This table contains 10 germanium-doped crystals. Their density of states near the Fermi level, distance to the site's neighbours and substitution energy were not taken from experiment but calculated with PBEsol in VASP.

| crystal | crystal structure | defect | DOS within 0.4 eV of the Fermi level (states/eV per atom) | mean distance to neighbours (Å) | substitution energy (eV) |
|---|---|---|---|---|---|
| LiBi | P4/mmm | Ge-doped, cell of 32 atoms | 0.335 | 3.0875 | 0.6 |
| La3Al11 | Immm | Ge-doped, cell of 28 atoms | 0.408 | 3.0771 | 0.1 |
| TiAl | P4/mmm | Ge-doped, cell of 32 atoms | 0.860 | 2.7979 | -0.4 |
| Al3Cu2 | I4/mmm | Ge-doped, cell of 25 atoms | 0.324 | 2.7956 | 0.3 |
| MnAl12 | Im-3 | Ge-doped, cell of 26 atoms | 0.309 | 2.7790 | 0.2 |
| Al3Cu2Ir | Cmmm | Ge-doped, cell of 24 atoms | 0.276 | 2.7702 | 1.5 |
| HfSi2 | Cmcm | Ge-doped, cell of 30 atoms | 0.252 | 2.7021 | 0.2 |
| SrAl4 | I4/mmm | Ge-doped, cell of 25 atoms | 0.297 | 2.6319 | -0.1 |
| Al4CuPt | R-3m | Ge-doped, cell of 24 atoms | 0.335 | 2.5159 | 0.5 |
| CaSi | Cmcm | Ge-doped, cell of 32 atoms | 0.425 | 2.4954 | -0.2 |

From these values, no systematic dependence of the distance to the site's neighbours on the density of states near the Fermi level can be identified. Of all entries, Ge-doped LiBi has the largest distance to the site's neighbours, at 3.0875 Å, and Ge-doped CaSi the smallest, at 2.4954 Å. Defects are modelled as neutral. The atoms added or removed are exchanged with the pure elements in the energies given.